## Computed Drude plasma energy and net spin moment per atom of crystals that contain silver

Using VASP at the PBE level, we obtain the Drude plasma energy and net spin moment per atom of 14 crystals that contain silver, listed in the table.

| crystal | structure | Drude plasma energy (eV) | net moment per atom (μB) |
|---|---|---|---|
| Co2NiAg | P4/mmm | 6.18 | 1.010 |
| Co2NiAg | P4mm | 5.96 | 0.963 |
| Co2AgRh | P3m1 | 5.71 | 0.976 |
| Co2AgRu | P3m1 | 5.22 | 0.769 |
| CoAg2Ru | Heusler | 5.16 | 0.847 |
| AlCoAgIr | F-43m | 4.84 | 0.308 |
| AlCo2Ag | P-6m2 | 4.76 | 0.502 |
| AlCoAgPt | P4mm | 4.70 | 0.298 |
| TiGa2Ag | Heusler | 4.49 | 0.229 |
| AlCoAgRu | F-43m | 4.45 | 0.477 |
| Ni3Ag2Au | P-3m1 | 4.33 | 0.096 |
| TiAl2Ag | Heusler | 3.73 | 0.177 |
| Ti2Ag | P6_3/mmc | 3.21 | 0.582 |
| TiCoNiAg | P4mm | 2.49 | 0.037 |

Co2NiAg (P4/mmm) gives the highest Drude plasma energy, 6.18 eV. At the other end, TiCoNiAg gives 2.49 eV. The Drude plasma energy and the net spin moment per atom tend to move together: where the Drude plasma energy is higher, the net spin moment per atom is usually larger too. A comparison of AlCoAgPt and Ti2Ag runs against this tendency. AlCoAgPt has the higher Drude plasma energy of the two (4.70 eV against 3.21 eV), while its net spin moment per atom (0.298 μB) is smaller than that of Ti2Ag (0.582 μB).